For 8 crystals that contain oxygen, we calculated the electronic permittivity, volume per atom and static permittivity with PBEsol, using VASP, and collect the results here.

```
crystal,electronic relative permittivity,volume per atom (Å³),static relative permittivity
KNa3O2 (Pn-3m),3.4,16.27,11.0
HfSi3O8 (C222),3.6,9.88,13.6
In2SiGeO7 (Cm),3.7,12.48,10.9
CaZnO2 (Cmmm),3.8,15.00,8.1
HfO2 (P4_2/nmc),5.1,10.79,61.5
ScTaO4 (Pc),5.6,10.75,22.2
ScAgO2 (P6_3/mmc),6.1,13.58,13.2
ZnGeSn2O6 (R3),6.2,12.02,38.6
```

In this set, the volume per atom is largest for KNa3O2 (16.27 Å³) and smallest for HfSi3O8 (9.88 Å³). Across the table, static permittivity and volume per atom mostly move in opposite directions, a higher static permittivity usually meaning a smaller volume per atom. Compare HfO2 and HfSi3O8: HfO2 has the higher static permittivity, 61.5 against 13.6, yet its volume per atom of 10.79 Å³ is larger than the 9.88 Å³ found for HfSi3O8.